Calculated surface energy and mean nearest-neighbour distance for films that contain gallium

The table lists surface energy and mean nearest-neighbour distance for 7 films that contain gallium. All values were calculated with PET-MAD-S 1.6 in UPET 0.3.1.

```
crystal           crystal structure    film  surface energy (J/m²)  mean nearest-neighbour distance (Å)
AlGa2AsP2(11-20)               P3m1   7.8 Å                  0.843                                2.349
AlGaS3(100)                    C2/m   7.6 Å                  0.197                                2.288
Al7Ga(11-20)                   R-3m   4.1 Å                  0.986                                2.807
AlGaAu(110)            half-Heusler  10.6 Å                  1.088                                2.603
TaGa3(100)                   I4/mmm   7.7 Å                  1.653                                2.671
Ga3InSb4(11-20)                 R3m   6.7 Å                  0.535                                2.665
AlGa4N5(100)                    I-4  14.1 Å                  3.697                                1.878
```

For mean nearest-neighbour distance, Al7Ga(11-20) leads with 2.807 Å. AlGa4N5(100) comes last with 1.878 Å. No clear trend links the surface energy to the mean nearest-neighbour distance here.